**Crystals that contain oxygen: band gap, volume per atom and density**

This table records the band gap, volume per atom and density calculated for 17 crystals that contain oxygen. The unnamed code was used with PBE+D3(BJ) throughout.

| crystal | band gap (eV) | volume per atom (Å³) | density (g/cm³) |
|---|---|---|---|
| HCO2 (Pbca) | 3.2 | 9.8 | 1.91 |
| SiO2 (Fd-3m) | 5.4 | 17.2 | 1.94 |
| Li2O (antifluorite) | 5.1 | 7.7 | 2.14 |
| B2O (P-3m1) | 0.0 | 9.0 | 2.31 |
| Al2O3 (Pmm2) | 3.8 | 9.6 | 3.52 |
| MgO (rock salt) | 4.8 | 9.3 | 3.59 |
| TiO2 (I4_1/amd) | 2.1 | 11.7 | 3.79 |
| SrO (P6_3/mmc) | 2.7 | 20.2 | 4.26 |
| TiO2 (Pbcn) | 2.7 | 10.3 | 4.30 |
| CrO2 (P6_3/mmc) | 0.2 | 9.8 | 4.75 |
| Sn3O4 (Pmmm) | 0.0 | 18.0 | 5.55 |
| InMoSbO6 (P2_12_12) | 2.4 | 14.0 | 5.65 |
| BaTiO3 (Amm2) | 2.2 | 13.0 | 5.97 |
| CuO (P4_2/mmc) | 0.0 | 10.9 | 6.06 |
| CoO (rock salt) | 0.0 | 9.6 | 6.46 |
| PbO (Pmmn) | 1.2 | 20.3 | 9.12 |
| Ta4O (P4/mmm) | 0.0 | 15.2 | 16.11 |

In most cases, a higher density went with a smaller band gap. InMoSbO6 and B2O went against this. With a density of 5.65 g/cm³, InMoSbO6 exceeded B2O, at 2.31 g/cm³, yet the band gap of InMoSbO6 was 2.4 eV and thus larger than the 0.0 eV of B2O. A pair with nearly equal density was Sn3O4, at 5.55 g/cm³, and InMoSbO6, at 5.65 g/cm³. The band gap was 0.0 eV for the first and 2.4 eV for the second.